Palladium vacancies: calculated defect formation energy, maximum shift of a host atom and density of states near the Fermi level

Calculated values of the defect formation energy, maximum shift of a host atom and density of states near the Fermi level are reported here for 8 palladium vacancies. All calculations were carried out in VASP 6.6.1 at the PBEsol level.

| crystal | crystal structure | defect | defect formation energy (eV) | max. shift of a host atom (Å) | DOS within 0.4 eV of the Fermi level (states/eV per atom) |
|---|---|---|---|---|---|
| PdPb2 | I4/mcm | Pd vacancy, cell of 23 atoms | 0.09 | 0.021 | 0.462 |
| NbPd3 | I4/mmm | Pd vacancy (site 1 of 2), cell of 35 atoms | 1.43 | 0.045 | 0.509 |
| BaPd2 | cubic Laves | Pd vacancy, cell of 23 atoms | 0.70 | 0.048 | 0.283 |
| NiPdGe | P4/nmm | Pd vacancy, cell of 23 atoms | 1.56 | 0.099 | 0.247 |
| ZnPd6Pb | P4/mmm | Pd vacancy (site 2 of 2), cell of 31 atoms | 1.17 | 0.117 | 0.789 |
| Pd5PtSi3 | Amm2 | Pd vacancy (site 3 of 3), cell of 26 atoms | 1.46 | 0.181 | 0.212 |
| PdPt3Si4 | Pm | Pd vacancy, cell of 31 atoms | 1.81 | 0.229 | 0.251 |
| PdTeSe | P3m1 | Pd vacancy, cell of 26 atoms | 1.56 | 0.375 | 0.440 |

- The smallest maximum shift of a host atom was calculated for the Pd vacancy in PdPb2 and the largest for the Pd vacancy in PdTeSe, with values of 0.021 Å and 0.375 Å respectively.
- Where the maximum shift of a host atom is larger, the defect formation energy is mostly higher too.
- An exception is found in the Pd vacancy in Pd5PtSi3 and the Pd vacancy in NiPdGe: the maximum shift of a host atom of the Pd vacancy in Pd5PtSi3 is larger (0.181 Å against 0.099 Å), yet its defect formation energy is lower (1.46 eV against 1.56 eV).

Only neutral defects are treated, and the energies are stated for exchange of atoms with the pure elements.